Table of mean nearest-neighbour distance, elastic constant C33, c-axis phonon-limited resistivity at 300 K and c-axis product of resistivity and mean free path for crystals that contain iridium

The table below lists mean nearest-neighbour distance, elastic constant C33, c-axis phonon-limited resistivity at 300 K and c-axis product of resistivity and mean free path for 6 crystals that contain iridium. All values were calculated with PBEsol in the unnamed code.

| crystal | structure | mean nearest-neighbour distance (Å) | C33 (GPa) | c-axis phonon-limited resistivity at 300 K (μΩ cm) | c-axis product of resistivity and mean free path (×10⁻¹⁶ Ω m²) |
|---|---|---|---|---|---|
| CuIr | WC type | 2.628 | 400 | 30 | 7.590 |
| AlCuIrRu | P3m1 | 2.574 | 392 | 19 | 11.933 |
| In3Ir2 | P-3m1 | 2.716 | 279 | 29 | 16.194 |
| AlGaIr2 | P4/mmm | 2.598 | 292 | 10 | 20.867 |
| Al2RhIr | P3m1 | 2.496 | 392 | 39 | 22.289 |
| Al3NiIrRu | P4mm | 2.530 | 368 | 8 | 26.118 |

In3Ir2 has the largest mean nearest-neighbour distance in the table, at 2.716 Å. Al2RhIr has the smallest, at 2.496 Å. C-axis product of resistivity and mean free path and mean nearest-neighbour distance mostly move in opposite directions. Where the c-axis product of resistivity and mean free path is larger, the mean nearest-neighbour distance is usually smaller. In3Ir2 is one case that doesn't fit. Its c-axis product of resistivity and mean free path of 16.194 ×10⁻¹⁶ Ω m² is larger than the 7.590 ×10⁻¹⁶ Ω m² of CuIr. Its mean nearest-neighbour distance of 2.716 Å is larger than the 2.628 Å of CuIr.